**Density and bulk modulus for a set of crystals that contain sulfur**

The table below lists the density and bulk modulus of 17 crystals that contain sulfur, calculated with PBEsol in GPAW.

| crystal | density (g/cm³) | bulk modulus (GPa) |
|---|---|---|
| Na5LiS3 (Imm2) | 1.9 | 31.0 |
| KLiMnS2 (I-4m2) | 2.6 | 30.0 |
| BaTiS3 (R3m) | 4.3 | 71.9 |
| AlCd2AgS4 (I-42m) | 4.5 | 67.5 |
| Zn2SeS (P3m1) | 4.8 | 71.6 |
| CuInS2 (P-4m2) | 4.8 | 76.9 |
| Ga4SeC2S (I-4) | 5.1 | 111.0 |
| Cs2HfS3 (P2_1/m) | 5.2 | 34.3 |
| SrHfS3 (P3m1) | 5.3 | 70.3 |
| BaHfS3 (P3m1) | 5.6 | 68.1 |
| ZnCdHgS3 (P3m1) | 5.7 | 64.9 |
| LaS (rock salt) | 5.8 | 90.4 |
| NiS (rock salt) | 6.0 | 159.6 |
| CdHgTeS (P3m1) | 6.7 | 48.5 |
| Hg4TeSeS2 (P3m1) | 7.8 | 51.2 |
| CdPb2Te2S (P-3m1) | 8.0 | 53.9 |
| Au2S (Pn-3m) | 9.6 | 79.3 |

For the crystals considered here, the bulk modulus and the density vary largely independently of each other. These results do not indicate whether all of the crystals can be made. Some of them remain purely theoretical.